This memo reports the lattice parameter b, lattice parameter a and longitudinal speed of sound of 7 crystals of space group Pmmm that contain selenium. All values were calculated with PET-OMat-S using UPET.

```
crystal,b (Å),a (Å),longitudinal speed of sound (km/s)
CdPb3Te3Se,6.41,4.50,2.95
Pb4TeSe2S,6.28,4.40,3.07
SnPb3TeSe2S,6.23,4.38,3.21
Sn2Pb2TeSe2S,6.21,4.36,3.33
Mg3HgTe2Se2,5.74,4.16,3.58
Mg2Cd2Te3Se,5.99,4.20,3.83
Mg3CdTe2Se2,5.78,4.12,4.28
```

As a rule, though not without exceptions, the crystals with the larger lattice parameter a are also those with the larger lattice parameter b. This does not hold for Mg3HgTe2Se2 and Mg3CdTe2Se2. The lattice parameter a is 4.16 Å for Mg3HgTe2Se2 and 4.12 Å for Mg3CdTe2Se2, whereas the lattice parameter b is 5.74 Å for Mg3HgTe2Se2 and 5.78 Å for Mg3CdTe2Se2, so that the lattice parameter b of Mg3HgTe2Se2 is smaller. The 4 crystals that contain lead have a mean lattice parameter a of 4.41 Å, compared with 4.16 Å for the remaining crystals.